## Computed degree of spin polarisation near the Fermi level and maximum atomic spin moment of crystals that contain cobalt

This table covers 12 crystals that contain cobalt. Their degree of spin polarisation near the Fermi level and maximum atomic spin moment were obtained from calculations with r2SCAN in the unnamed code. Before these calculations, the structures had been relaxed using PBEsol. The mean atomic mass is determined by the formula and is independent of the calculations.

```
crystal    structure  mean atomic mass (u)  degree of spin polarisation (%)  max. spin moment of an atom (μB)
Co3BN3        P4/mmm                    33                            68.55                             2.185
FeCoB           Fmmm                    42                            52.85                             2.320
Co5Si3Ge2     P4/mmm                    52                            10.65                             0.917
Fe5Co4Ni      P4/mmm                    57                            56.29                             3.053
CoCu       CsCl type                    61                            63.57                             1.831
CoRh            C2/m                    81                            49.27                             2.137
Co2Cu4Pt         R3m                    81                            51.97                             2.034
CoAg            R-3m                    83                            52.29                             2.019
Co2RhRu2         R3m                    85                            18.86                             1.979
Co2AgAu        P-6m2                   106                            55.91                             2.050
LuCoRh          Imma                   112                            29.70                             1.692
CoIrMo          Imma                   116                            23.86                             1.573
```

The degree of spin polarisation near the Fermi level ranges from 10.65 % for Co5Si3Ge2 to 68.55 % for Co3BN3. On the whole, the degree of spin polarisation near the Fermi level increases with the maximum atomic spin moment, though the trend admits exceptions. CoRh has a larger maximum atomic spin moment than CoCu (2.137 μB against 1.831 μB), yet its degree of spin polarisation near the Fermi level is lower, at 49.27 % against 63.57 %.